For 7 crystals of space group Fm-3m that contain oxygen, the maximum atomic spin moment, degree of spin polarisation near the Fermi level and volume per atom were calculated with PBEsol using VASP, and the results are given below.

```
crystal    max. spin moment of an atom (μB)  degree of spin polarisation (%)  volume per atom (Å³)
Sr2FeMoO6                               3.7                             95.8                  12.2
Sr2FeSO6                                3.5                             96.6                  10.8
Sr2FeCuO6                               2.4                             37.3                  11.1
Ba2HfRuO6                               1.4                             92.4                  13.3
SrCa2IrO6                               0.9                              8.6                  14.6
Ce2AlFeO6                               0.7                             99.7                  10.4
Ba2MgReO6                               0.4                             36.8                  13.0
```

Among these crystals, the volume per atom is largest for SrCa2IrO6 (14.6 Å³) and smallest for Ce2AlFeO6 (10.4 Å³). As a tendency, the degree of spin polarisation near the Fermi level decreases as the volume per atom increases, so crystals with a larger volume per atom mostly show a lower degree of spin polarisation near the Fermi level. An exception is Sr2FeMoO6, whose volume per atom of 12.2 Å³ is larger than that of Sr2FeCuO6 (11.1 Å³), while its degree of spin polarisation near the Fermi level, 95.8 %, is higher than that of Sr2FeCuO6, 37.3 %.